The table lists surface energy and mean nearest-neighbour distance for 10 films that contain sulfur. All values were calculated with PBE in VASP 6.6.1.

```
crystal         crystal structure    film  surface energy (J/m²)  mean nearest-neighbour distance (Å)
Ca3Se2S(11-20)              P-6m2  10.2 Å                    0.7                                 2.82
LaLuS3(100)                P2_1/m   6.9 Å                    0.6                                 2.64
TiTaS2(100)                  Imm2   9.8 Å                    1.5                                 2.47
ScAgS2(11-20)                 R3m   5.6 Å                    0.5                                 2.45
MgZnSeS(11-20)               P3m1  10.1 Å                    0.3                                 2.40
Zn5SeS4(11-20)                R3m   5.8 Å                    0.4                                 2.31
PtS(101)                 P4_2/mmc  18.3 Å                    0.7                                 2.31
Al2SeS(100)                Pmn2_1   3.7 Å                    0.4                                 2.29
Ni2AsPS2(001)                P2_1  16.9 Å                    0.4                                 2.25
CoMo2S4(001)                 C2/m   5.4 Å                    1.6                                 2.23
```

Ca3Se2S(11-20) has the largest mean nearest-neighbour distance in the table, 2.82 Å. CoMo2S4(001) has the smallest mean nearest-neighbour distance, 2.23 Å. The surface energy and the mean nearest-neighbour distance show no clear relation here.